Band gaps for a set of crystals of space group P-4m2

For 16 crystals of space group P-4m2, the band gaps were calculated with HSE06. The calculations were run in the unnamed plane-wave code, and the results are collected in the table below. The structures were not relaxed at the level used here. They were relaxed beforehand with PBE. Unlike the other columns, the mean atomic mass comes from the formula alone.

| crystal | mean atomic mass (u) | band gap (eV) |
|---|---|---|
| InBSb2 | 92.3 | 0.0 |
| InAuSb2 | 138.8 | 0.0 |
| HgCdTe2 | 142.1 | 0.6 |
| ZnHgTeS | 106.4 | 0.6 |
| In2AsP | 83.9 | 0.7 |
| YNbS2O2 | 46.3 | 0.8 |
| Cs2Cd2I3Cl3 | 97.8 | 1.3 |
| Rb2Cd2I3Cl3 | 88.3 | 1.3 |
| Tl2Cd2I3Cl3 | 112.1 | 1.5 |
| GaAlAs2 | 61.6 | 1.7 |
| K2Cd2I3Cl3 | 79.0 | 2.0 |
| Al2AsP | 40.0 | 2.1 |
| GeC3 | 27.2 | 2.2 |
| GeSn3O8 | 46.4 | 2.4 |
| Zr2HfTiO8 | 44.7 | 3.8 |
| ZrTiO4 | 33.8 | 3.9 |

A larger band gap usually goes together with a lower mean atomic mass in this table. Tl2Cd2I3Cl3 and In2AsP run against this tendency. Tl2Cd2I3Cl3 has the larger band gap (1.5 eV against 0.7 eV), yet its mean atomic mass is higher (112.1 u against 83.9 u).